Densities of states near the Fermi level of crystals that contain nickel

Below you'll find densities of states near the Fermi level of 12 crystals that contain nickel, as calculated with PBE in FLEUR. Keep in mind that the mean atomic mass is simply worked out from the formula.

| crystal | structure | DOS within 0.2 eV of the Fermi level (states/eV per atom) | mean atomic mass (u) |
|---|---|---|---|
| AlNi | CsCl type | 0.43 | 43 |
| BeFeNi2 | P4/mmm | 0.52 | 46 |
| Al5CoNi3Ru | Amm2 | 0.46 | 47 |
| CrAlNi6 | P4/mmm | 1.14 | 54 |
| Ni3PdSi2 | P-3m1 | 0.55 | 56 |
| Ni3Pd | Fm-3m | 1.61 | 71 |
| Ni2Pd2SiGe | P-6m2 | 0.56 | 72 |
| NiRu | P4/nmm | 1.37 | 80 |
| CoNiTe2 | P-3m1 | 0.79 | 93 |
| NiPtRu2 | P4mm | 1.25 | 114 |
| CdNi2Au2Ge | P-6m2 | 0.62 | 116 |
| NiPt | R-3m | 1.47 | 127 |

For AlNi the density of states near the Fermi level is 0.43 states/eV per atom, the lowest in the set, whereas Ni3Pd reaches 1.61 states/eV per atom, the highest. In general, a higher density of states near the Fermi level comes with a higher mean atomic mass in this table.

Ni3Pd goes against this: its density of states near the Fermi level is higher than that of CdNi2Au2Ge (1.61 states/eV per atom against 0.62 states/eV per atom), yet its mean atomic mass is lower, 71 u against 116 u. Another case that goes against the trend is CrAlNi6 versus Ni2Pd2SiGe. CrAlNi6 has the higher density of states near the Fermi level (1.14 states/eV per atom against 0.56 states/eV per atom), yet its mean atomic mass of 54 u is lower than the 72 u of Ni2Pd2SiGe.